# Table: ionisation energy and minimum direct gap for films that contain strontium

The following table gives the ionisation energy and minimum direct gap of 11 films that contain strontium. Every value in it was calculated with PBE in CP2K. For the structures I relied on a prior relaxation with PBEsol, a separate method from the one behind these numbers.

| crystal | crystal structure | film | ionisation energy (eV) | minimum direct gap (eV) |
|---|---|---|---|---|
| Sr3GaN3(0001) | P6_3/m | 10.7 Å | 3.41 | 0.847 |
| SrCaO2(11-20) | P-6m2 | 5.1 Å | 2.37 | 0.857 |
| SrCuSb(11-20) | P6_3/mmc | 8.9 Å | 3.64 | 0.783 |
| Sr2ZrTiO6(100) | I4/m | 5.6 Å | 5.39 | 3.618 |
| Sr2TiSnO6(100) | I4/m | 5.6 Å | 5.50 | 3.171 |
| SrAl2InSb(11-20) | P3m1 | 4.5 Å | 3.96 | 0.730 |
| BaSrI2F2(010) | P2_1/m | 4.6 Å | 6.31 | 4.547 |
| SrMgS2(001) | – | 10 Å, Sr at the surface | 4.68 | 2.155 |
| SrZnCdAs2(11-20) | P3m1 | 6.5 Å | 3.91 | 0.424 |
| SrTaNO2(010) | Pmc2_1 | 17.2 Å | 5.58 | 1.604 |
| SrBrF(100) | P4/nmm | 8.4 Å | 6.11 | 4.418 |

If we sort the table by minimum direct gap, SrZnCdAs2(11-20) comes at one end with 0.424 eV and BaSrI2F2(010) at the other with 4.547 eV. Where the minimum direct gap is larger, the ionisation energy is mostly higher as well. I would point to SrCaO2(11-20) and SrAl2InSb(11-20) as a case that goes against this. Although SrCaO2(11-20) has the larger minimum direct gap (0.857 eV, compared with 0.730 eV), its ionisation energy (2.37 eV) is lower than that of SrAl2InSb(11-20) (3.96 eV). Likewise, Sr3GaN3(0001) has a larger minimum direct gap than SrZnCdAs2(11-20), at 0.847 eV compared with 0.424 eV, while its ionisation energy, 3.41 eV, is lower than that of SrZnCdAs2(11-20), which is 3.91 eV.